Results for crystals that contain sulfur: band gaps

The following values of band gaps were obtained from LDA calculations in GPAW for 10 crystals that contain sulfur. All calculations use crystal structures that had previously been relaxed with r2SCAN+D3(BJ). The column of mean atomic mass requires no calculation, as it is determined by the formula.

```
crystal           mean atomic mass (u)  band gap (eV)
W2Se3S (Pm)                      106.1          0.923
W2Se3S (P3m1)                    106.1          0.879
WSeS (P3m1)                       98.3          0.443
W3MoTe4S4 (Pm)                   107.2          0.420
ZrSnSeS3 (P3m1)                   64.2          0.392
ZrSn3S8 (C2/m)                    58.7          0.358
Mo4Te6SeS (Pm)                   105.0          0.352
TaMoSn2S8 (Pmm2)                  64.2          0.000
NbS2 (CdI2 type)                  52.3          0.000
Mo2Sn2Te5S3 (Pm)                  97.0          0.000
```

Although the mean atomic mass of W2Se3S (P3m1) (106.1 u) is close to that of Mo4Te6SeS (105.0 u), their band gap differs clearly: 0.879 eV against 0.352 eV. On the whole, a higher mean atomic mass goes together with a larger band gap in this table. One exception concerns Mo2Sn2Te5S3 and ZrSn3S8. The mean atomic mass is higher for Mo2Sn2Te5S3 (97.0 u) than for ZrSn3S8 (58.7 u), while the band gap of Mo2Sn2Te5S3, at 0.000 eV, is smaller than that of ZrSn3S8, at 0.358 eV. Separating the 4 crystals that contain tungsten from the rest gives a mean band gap of 0.666 eV for the former and 0.184 eV for the latter.

With LDA, calculated band gaps are generally smaller than the measured ones.